For 6 crystals of space group C222 that contain antimony, the shear modulus, lattice parameter c and bulk modulus were calculated with UPET 0.3.1 at the PET-OMat-S level. The results are given in the table.

| crystal | shear modulus (GPa) | c (Å) | bulk modulus (GPa) |
|---|---|---|---|
| GaInSb2 | 16.1 | 8.232 | 47.54 |
| In2SbP | 22.3 | 7.973 | 54.63 |
| Ga8AuSb | 9.3 | 6.183 | 51.47 |
| Al2SbAs | 33.8 | 5.983 | 57.41 |
| Al6BiSbAs4 | 33.5 | 5.928 | 57.35 |
| Sc2NbVAl4Sb4 | 47.2 | 5.390 | 82.99 |

Among the crystals listed, the lattice parameter c is largest for GaInSb2, at 8.232 Å, and smallest for Sc2NbVAl4Sb4, at 5.390 Å. A tendency is observed for the bulk modulus to be lower where the lattice parameter c is larger. In2SbP goes against this: its lattice parameter c is larger than that of Ga8AuSb (7.973 Å against 6.183 Å), yet its bulk modulus is higher (54.63 GPa against 51.47 GPa). For the 3 entries that contain aluminium, the lattice parameter c averages 5.767 Å. The remaining entries average 7.463 Å.